**Results for crystals that contain platinum: mean nearest-neighbour distance, maximum zone-centre phonon frequency without LO shift and Young's modulus**

The mean nearest-neighbour distance, maximum zone-centre phonon frequency without LO shift and Young's modulus given here for 18 crystals that contain platinum were obtained by calculation, with r2SCAN as the method and the unnamed code as the code.

| crystal | mean nearest-neighbour distance (Å) | max. phonon at Γ, no LO shift (cm⁻¹) | Young's modulus (GPa) |
|---|---|---|---|
| VPt2 (Immm) | 2.688 | 230.4 | 319.9 |
| PtRhMo2 (P4mm) | 2.692 | 272.0 | 256.2 |
| Ni3Pt (Cu3Au type) | 2.562 | 258.4 | 246.4 |
| MnCo5Pt2 (I4/mmm) | 2.612 | 287.7 | 246.0 |
| Ta2PtW (P4/mmm) | 2.792 | 189.0 | 236.7 |
| GaPt3 (Cu3Au type) | 2.763 | 193.7 | 235.0 |
| Al3NiPtIr (P4mm) | 2.551 | 407.0 | 211.7 |
| PtSi (Pnma) | 2.417 | 411.1 | 200.3 |
| LiPt5 (P6/mmm) | 2.710 | 247.2 | 192.0 |
| HfPtSi (half-Heusler) | 2.629 | 259.6 | 191.9 |
| TiPtGe (half-Heusler) | 2.575 | 248.1 | 178.2 |
| TiAl2Pt (P3m1) | 2.685 | 348.6 | 152.3 |
| ThPt3 (Cu3Au type) | 2.982 | 139.2 | 125.9 |
| TiAgPt2 (P-6m2) | 2.716 | 300.8 | 124.9 |
| Al2Pt (antifluorite) | 2.556 | 297.2 | 121.1 |
| PdPtGe (I-4m2) | 2.528 | 222.7 | 120.3 |
| LuPtBi (half-Heusler) | 2.867 | 126.9 | 119.7 |
| In2Pt (antifluorite) | 2.773 | 136.5 | 85.7 |

The highest Young's modulus in this set belongs to VPt2 (319.9 GPa), and the lowest Young's modulus belongs to In2Pt (85.7 GPa). Sorting the table by maximum zone-centre phonon frequency without LO shift does not bring the Young's modulus into any recognisable order.